Calculated density, Fermi velocity, density of states near the Fermi level and lattice parameter a for crystals of space group Cmmm that contain ruthenium

For 6 crystals of space group Cmmm that contain ruthenium we now have density, Fermi velocity, density of states near the Fermi level and lattice parameter a, calculated at the HSE06 level in the unnamed code. They are all in the table.

\begin{tabular}{lrrrr}
\hline
crystal & density (g/cm³) & mean Fermi velocity (×10⁵ m/s) & DOS within 0.2 eV of the Fermi level (states/eV per atom) & a (Å) \\
\hline
NbRu & 10.4 & 5.19 & 0.7 & 6.0931 \\
TaRu & 15.0 & 5.38 & 0.6 & 6.0953 \\
Nb2CuRu & 9.5 & 5.86 & 0.5 & 5.5388 \\
CuRuMo2 & 10.6 & 6.06 & 0.5 & 5.3367 \\
Ta2CuRu & 14.3 & 6.09 & 0.5 & 5.5925 \\
RuW & 16.2 & 6.05 & 0.3 & 5.9883 \\
\hline
\end{tabular}

Roughly speaking, lattice parameter a runs against Fermi velocity: a higher Fermi velocity mostly goes with a smaller lattice parameter a. Compare TaRu with NbRu: Fermi velocity is 5.38 ×10⁵ m/s and 5.19 ×10⁵ m/s, lattice parameter a is 6.0953 Å and 6.0931 Å. So TaRu has the higher Fermi velocity but the larger lattice parameter a. The lattice parameter a runs from 5.3367 Å for CuRuMo2 up to 6.0953 Å for TaRu. If we group the 3 crystals that contain copper on their own, their lattice parameter a averages 5.4893 Å. The others average 6.0589 Å.